A comparison of net spin moment per atom, density of states near the Fermi level, formation energy and degree of spin polarisation near the Fermi level for crystals that contain nickel

In the following table I have gathered the net spin moment per atom, density of states near the Fermi level, formation energy and degree of spin polarisation near the Fermi level of 19 crystals that contain nickel, which were obtained from PBEsol calculations carried out in SIESTA.

\begin{tabular}{lrrrrr}
\hline
crystal & structure & net moment per atom (μB) & DOS within 0.2 eV of the Fermi level (states/eV per atom) & formation energy (eV/atom) & degree of spin polarisation (\%) \\
\hline
La2NiBiO6 & P4/mmm & 0.048 & 0.23 & -2.051 & 7 \\
InNi3 & Pmmm & 0.117 & 1.14 & 0.026 & 33 \\
ScNi3 & Cu3Au type & 0.148 & 0.95 & -0.420 & 50 \\
AlCoNiPt & Pmm2 & 0.383 & 1.02 & -0.349 & 56 \\
CoNi2Cu2 & I4/mmm & 0.511 & 1.31 & 0.105 & 70 \\
NiPd & Pmmn & 0.524 & 1.57 & 0.052 & 80 \\
NiPd & P6/mmm & 0.527 & 1.60 & 0.414 & 63 \\
Ni3Pd & P-6m2 & 0.578 & 2.01 & 0.101 & 81 \\
ZrHfCo4Ni4 & Cmmm & 0.616 & 1.02 & -0.065 & 52 \\
Co3NiCu3Ag & P-6m2 & 0.674 & 0.82 & 0.247 & 62 \\
Co2Ni3Cu2 & Cm & 0.690 & 1.11 & 0.058 & 69 \\
MnNiAsBr & P3m1 & 0.751 & 0.45 & -0.151 & 64 \\
CoNiPd2 & Pmm2 & 0.809 & 1.04 & 0.049 & 73 \\
Co3Ni2Pt3 & Pmm2 & 0.966 & 1.18 & -0.062 & 63 \\
Mn2Ni3Pt3 & Pmmm & 1.145 & 0.96 & -0.240 & 16 \\
Fe2CoNi2Pt3 & Cmmm & 1.276 & 0.65 & -0.159 & 39 \\
FeCoNi2 & Pmma & 1.359 & 0.72 & -0.064 & 54 \\
FeNi & Pmmn & 1.580 & 0.85 & -0.009 & 55 \\
Fe3Ni2 & I4/mmm & 1.748 & 0.63 & -0.035 & 22 \\
\hline
\end{tabular}

There is a tendency in the table for a higher degree of spin polarisation near the Fermi level to go together with a higher formation energy, even if not every crystal fits it. An example that breaks the trend is AlCoNiPt, whose degree of spin polarisation near the Fermi level of 56 % is higher than the 22 % of Fe3Ni2, but whose formation energy of −0.349 eV/atom is lower than the −0.035 eV/atom of Fe3Ni2. Likewise, when MnNiAsBr is compared with InNi3, the degree of spin polarisation near the Fermi level is higher for MnNiAsBr (64 % rather than 33 %), and yet its formation energy is lower (−0.151 eV/atom rather than 0.026 eV/atom). The formation energy ranges from −2.051 eV/atom for La2NiBiO6, which has the lowest formation energy, up to 0.414 eV/atom for NiPd (P6/mmm), which has the highest formation energy.